Calculated density, mean nearest-neighbour distance and formation energy of crystals of space group Cm

Listed are 11 crystals of space group Cm and their density, mean nearest-neighbour distance and formation energy. The calculations used PBE and were carried out in GPAW 26.7.0. The mean atomic mass is given for reference. It is derived from the formula, not computed.

| crystal | density (g/cm³) | mean atomic mass (u) | mean nearest-neighbour distance (Å) | formation energy (eV/atom) |
|---|---|---|---|---|
| MnH4BrClO2 | 2.51 | 22.9 | 1.410 | -1.00 |
| Li4SiGeSe6 | 3.46 | 50.2 | 2.391 | -0.83 |
| Ge7SnC4 | 5.69 | 56.3 | 2.027 | 0.63 |
| Al3Co2Ag2 | 6.66 | 59.2 | 2.490 | -0.13 |
| SiGe3 | 4.45 | 61.5 | 2.443 | 0.03 |
| Al2Ga2SbAs3 | 4.45 | 67.5 | 2.511 | -0.34 |
| Mg6BiSb3 | 4.44 | 72.0 | 2.901 | -0.34 |
| Ga5SbAs4 | 5.09 | 77.0 | 2.513 | -0.30 |
| AlGa3In2Sb6 | 5.18 | 99.7 | 2.715 | -0.14 |
| Ni3Sn3Bi | 9.22 | 105.9 | 2.629 | -0.16 |
| MgCd3Te4 | 5.09 | 109.0 | 2.839 | -0.56 |

The mean nearest-neighbour distance ranges from 1.410 Å for MnH4BrClO2 to 2.901 Å for Mg6BiSb3. As a rule here, the mean atomic mass is higher in crystals whose mean nearest-neighbour distance is larger. Mg6BiSb3 and Ni3Sn3Bi go against this. Although Mg6BiSb3 has the larger mean nearest-neighbour distance of the two (2.901 Å and 2.629 Å), its mean atomic mass of 72.0 u is lower than the 105.9 u of Ni3Sn3Bi.